## Comparison of point defects in crystals that contain aluminium by maximum atomic spin moment and maximum gap near the Fermi level

We calculated the maximum atomic spin moment and maximum gap near the Fermi level for 7 point defects in crystals that contain aluminium using PBE in VASP 6.6.1, and the results are gathered in the table. The geometries used here come from an earlier relaxation with LDA, not with the method that produced the tabulated values.

```
crystal,crystal structure,defect,max. spin moment of an atom (μB),max. gap near the Fermi level (eV)
AlBAs2,R3m,"As vacancy (next to 1 B), cell of 27 atoms",0.25,0.403
AlBN2,P-4m2,"N vacancy, −1.2% biaxial strain in the (001) plane, cell of 63 atoms",0.13,2.016
ScAlN2,R3m,"C-doped, cell of 28 atoms",0.35,1.545
MgAl2O4,spinel,"Al vacancy, cell of 27 atoms",0.38,4.697
Al2PN,R3m,"P vacancy, cell of 27 atoms",0.10,0.334
YAl3O6,R3,"Al vacancy (site 1 of 3), cell of 39 atoms",0.35,5.032
Sc2Al2InN5,R3m,"Zn-doped, cell of 40 atoms",0.13,1.226
```

The maximum gap near the Fermi level spans a range from 0.334 eV for the P vacancy in Al2PN up to 5.032 eV for the Al vacancy in YAl3O6, which mark the smallest and largest values in the set. By and large, the maximum gap near the Fermi level and the maximum atomic spin moment rise together here: where the maximum gap near the Fermi level is larger, the maximum atomic spin moment is usually larger too. Compare the N vacancy in AlBN2 with the As vacancy in AlBAs2. The maximum gap near the Fermi level is 2.016 eV for the N vacancy in AlBN2 and 0.403 eV for the As vacancy in AlBAs2, so the N vacancy in AlBN2 has the larger maximum gap near the Fermi level. Even so, its maximum atomic spin moment is smaller: 0.13 μB against 0.25 μB. Among these crystals, 4 contain nitrogen. Their mean maximum gap near the Fermi level is 1.280 eV, while the rest have a mean maximum gap near the Fermi level of 3.377 eV.